Computed band gap and mean nearest-neighbour distance for a set of crystals of space group P-3m1

The following table reports calculated band gap and mean nearest-neighbour distance for 8 crystals of space group P-3m1, obtained with LDA in the unnamed code. As is usual for LDA, the calculated band gaps are expected to be smaller than measured ones.

```
crystal	band gap (eV)	mean nearest-neighbour distance (Å)
Cs2PdC2	1.6	2.178
Rb2PdC2	1.5	2.118
K2PdC2	1.4	2.061
Na2PdC2	0.7	1.920
Ag3Au	0.0	2.825
CdPt2Se3	0.0	2.502
Ru2W	0.0	2.576
Ta2W	0.0	2.761
```

Along the series Na2PdC2 0.7 eV, K2PdC2 1.4 eV, Rb2PdC2 1.5 eV, Cs2PdC2 1.6 eV, in which a single element is replaced by the next member down its group, the band gap increases at every step. A larger mean nearest-neighbour distance is, for most of the crystals, accompanied by a smaller band gap. For Cs2PdC2 and Na2PdC2 the trend is reversed: Cs2PdC2 has the larger mean nearest-neighbour distance of the two (2.178 Å against 1.920 Å), while its band gap is larger (1.6 eV against 0.7 eV).